Calculated values of refractive index and elastic constant C12 for 9 crystals of space group P4/mmm that contain oxygen follow. Method: PBE. Program: VASP.

| crystal | long-wavelength refractive index | C12 (GPa) |
|---|---|---|
| BaSn2PbO6 | 2.348 | 85 |
| Zr2SnPbO6 | 2.687 | 88 |
| Ba2TiSnO6 | 2.331 | 89 |
| ZrTiPb2O6 | 2.737 | 118 |
| Sr2ZrHfO6 | 2.115 | 122 |
| LaLuGa2O6 | 2.230 | 126 |
| Ca2ZrHfO6 | 2.129 | 140 |
| HfAl2SnO6 | 2.605 | 148 |
| ZrHfGe2O6 | 2.890 | 156 |

The highest elastic constant C12 belongs to ZrHfGe2O6 (156 GPa), the lowest elastic constant C12 to BaSn2PbO6 (85 GPa). The elastic constant C12 shows no clear dependence on the refractive index in these data. Mean elastic constant C12: 142 GPa for the 4 crystals that contain hafnium, 101 GPa for the rest.